The table lists maximum atomic spin moment, maximum gap near the Fermi level and change in volume per atom for 10 point defects in crystals that contain yttrium. All values were calculated with r2SCAN in VASP.

```
crystal	crystal structure	defect	max. spin moment of an atom (μB)	max. gap near the Fermi level (eV)	change in volume (%)
LaYP2O8	I-4m2	25% Ge	0.121	5.59	3.166
Y3ScO6	R3	Ca-doped, cell of 30 atoms	0.184	5.00	0.336
LaY2AlO6	R3	Sr-doped, cell of 30 atoms	0.134	4.46	0.665
YNbO4	C2/c	Zr-doped, cell of 24 atoms	0.226	3.90	0.768
YTaO4	P2/c	25% Hf	0.611	3.75	-3.060
LuYTa2O8	C2	12.5% F	0.569	3.62	0.924
YNbSi2O8	I-4m2	25% Ga	0.134	2.71	3.441
Y2O3	P-3m1	11.1% As	0.281	2.39	17.604
YBi2ClO4	P4/mmm	25% Cd	0.163	1.78	-0.878
YHSe	P-6m2	Bi-doped, cell of 24 atoms	0.304	1.72	3.119
```

Y2O3 with 11.1% As has the largest change in volume per atom in the table, 17.604 %. YTaO4 with 25% Hf has the smallest, -3.060 %. No clear link between change in volume per atom and maximum atomic spin moment appears here.